This table collects 6 carbon-doped crystals that contain nitrogen together with their gap between filled and empty levels and maximum atomic spin moment. The values come from calculations with LDA, run in SIESTA 5.4.2. The crystal structures themselves come from an earlier relaxation with r2SCAN, a separate method.

```
crystal,crystal structure,defect,gap between filled and empty levels (eV),max. spin moment of an atom (μB)
Mg3N2,P6_3/mmc,"C-doped, cell of 70 atoms",0.000,0.50
Al3Ga2InN6,Cm,"C-doped, cell of 36 atoms",0.064,0.49
SiGe5N8,Pm,"C-doped, cell of 28 atoms",0.105,0.55
Al4GaInN6,Cm,"C-doped, cell of 48 atoms",0.149,0.51
LiGe2N3,Cmc2_1,"C-doped, cell of 36 atoms",0.359,0.59
Si3Ge3N8,Pm,"C-doped, cell of 28 atoms",0.378,0.56
```

Of all the crystals in the table, C-doped LiGe2N3 has the largest maximum atomic spin moment, 0.59 μB, and C-doped Al3Ga2InN6 has the smallest, 0.49 μB. Crystals with a larger maximum atomic spin moment mostly have a larger gap between filled and empty levels as well. The trend is not followed by C-doped Mg3N2 and C-doped Al3Ga2InN6. The maximum atomic spin moment of C-doped Mg3N2 is larger (0.50 μB, against 0.49 μB for C-doped Al3Ga2InN6), while the gap between filled and empty levels of C-doped Mg3N2, at 0.000 eV, is smaller than the 0.064 eV of C-doped Al3Ga2InN6. We can split the table into two groups: 3 crystals that contain germanium, with a mean maximum atomic spin moment of 0.57 μB, and the rest, with a mean of 0.50 μB.